For 6 crystals that contain phosphorus, we calculated the band gap and volume per atom with HSE12s, using VASP 6.6.1. The results are collected in the table.

\begin{tabular}{lrrr}
\hline
crystal & structure & band gap (eV) & volume per atom (Å³) \\
\hline
TiP & rock salt & 0.000 & 14.98 \\
ZnBeGeSnP4 & I-4 & 1.750 & 19.91 \\
Zn2GeSnP4 & I-4 & 2.001 & 21.40 \\
GaP & rock salt & 0.000 & 16.63 \\
ScP & rock salt & 0.000 & 18.76 \\
Be2GeSnP4 & I-4 & 1.629 & 18.41 \\
\hline
\end{tabular}

As a tendency, a crystal with a larger volume per atom also has a larger band gap. Not every pair fits. Take ScP (volume per atom 18.76 Å³, band gap 0.000 eV) and Be2GeSnP4 (volume per atom 18.41 Å³, band gap 1.629 eV): ScP has the larger volume per atom, yet its band gap is smaller. The largest volume per atom in the table belongs to Zn2GeSnP4 and the smallest volume per atom to TiP.